Table of minimum direct gaps: crystals that contain zirconium

We calculated minimum direct gaps for 15 crystals that contain zirconium with G0W0@PBE, running ABINIT 10.8.3. The values follow. Structures come from an earlier relaxation with PBE+D3(BJ). The mean atomic mass column follows directly from each formula.

```
crystal    structure  mean atomic mass (u)  minimum direct gap (eV)
ZrO2       CdI2 type                    41                    6.165
ZrPCl           P3m1                    53                    2.531
ZrSnS4         P-3m1                    56                    2.378
ZrSnSeS3        P3m1                    64                    1.979
ZrHfS4          P2/m                    66                    1.734
ZrHfS4         P-3m1                    66                    2.404
ZrPtS4          P2/m                    69                    1.356
ZrSnSe2S2       P3m1                    72                    1.800
ZrHfSeS3        P3m1                    74                    1.980
Zr2Se3S         P3m1                    75                    1.571
ZrSnSe3S        P3m1                    80                    1.452
ZrHfSe2S2       P3m1                    82                    1.971
ZrHfSe2S2         Pm                    82                    1.249
ZrSnSe4        P-3m1                    88                    1.451
ZrHfSe3S        P3m1                    90                    1.672
```

The largest minimum direct gap is that of ZrO2, at 6.165 eV, and the smallest is that of ZrHfSe2S2 (Pm), at 1.249 eV. Broadly, minimum direct gap falls as mean atomic mass rises.

The tendency fails for ZrHfSe2S2 (P3m1) and ZrPtS4: mean atomic mass 82 u against 69 u, minimum direct gap 1.971 eV against 1.356 eV. The crystal with the higher mean atomic mass, ZrHfSe2S2 (P3m1), has the larger minimum direct gap. Averaged over the 12 crystals that contain sulfur, the minimum direct gap is 1.796 eV, against 3.382 eV for the rest.